### Table of work function and density of states near the Fermi level for films with (100) faces

Below are the work function and density of states near the Fermi level of 7 films with (100) faces. All values were calculated with PBEsol using the unnamed plane-wave code.

| crystal | crystal structure | film | work function (eV) | DOS within 0.2 eV of the Fermi level (states/eV per atom) |
|---|---|---|---|---|
| LaInO(100) | P4/nmm | 10.1 Å | 2.353 | 0.250 |
| Sr2FeCuSO3(100) | P4/nmm | 9.6 Å | 3.371 | 0.281 |
| Ti3CN2(100) | C2/m | 13.5 Å | 3.667 | 0.344 |
| Nb3Si3GeAs2(100) | – | 10 Å, Ge at the surface | 4.567 | 0.559 |
| Ni3Sn2(100) | Pnma | 7.1 Å | 4.579 | 0.769 |
| TiIrSi2(100) | – | 8 Å, Ir at the surface | 4.757 | 0.570 |
| CoPtSi2(100) | Pmn2_1 | 6.8 Å | 4.869 | 0.567 |

- With 0.769 states/eV per atom, Ni3Sn2(100) has the highest density of states near the Fermi level listed, while LaInO(100) has the lowest at 0.250 states/eV per atom.
- Density of states near the Fermi level and work function tend to rise together here: a larger work function mostly comes with a higher density of states near the Fermi level.
- Not every pair follows this. For CoPtSi2(100), the work function is larger than for Ni3Sn2(100) (4.869 eV against 4.579 eV), but the density of states near the Fermi level is lower (0.567 states/eV per atom against 0.769 states/eV per atom).